The table lists the effective electron mass, effective hole mass and band gap of 6 crystals that contain selenium, calculated with revPBE+D3(BJ) in VASP 6.6.1. The calculations used structures previously relaxed with PBE+D3(BJ).

| crystal | structure | electron mass (mₑ) | hole mass (mₑ) | band gap (eV) |
|---|---|---|---|---|
| Ga2TeSe | R3m | 0.085 | 0.14 | 0.34 |
| ZnSnSe2 | R3m | 0.346 | 0.36 | 0.51 |
| Ga2SeS | P-6m2 | 0.171 | 0.31 | 1.14 |
| As2Se3 | C2/m | 0.211 | 0.26 | 0.51 |
| CdSbSe3 | C2/m | 0.119 | 0.30 | 0.52 |
| GaIn3Se2S2 | P3m1 | 0.135 | 0.26 | 0.63 |

With 0.36 mₑ, ZnSnSe2 shows the largest effective hole mass of the crystals listed, whereas Ga2TeSe shows the smallest effective hole mass, 0.14 mₑ. The data show a tendency for the effective electron mass to be larger in crystals whose effective hole mass is larger. CdSbSe3 and As2Se3 depart from this tendency. CdSbSe3 has the larger effective hole mass (0.30 mₑ against 0.26 mₑ), yet its effective electron mass (0.119 mₑ) is smaller than that of As2Se3 (0.211 mₑ). A mean effective hole mass of 0.24 mₑ is found for the 3 crystals that contain gallium, against 0.31 mₑ for the rest.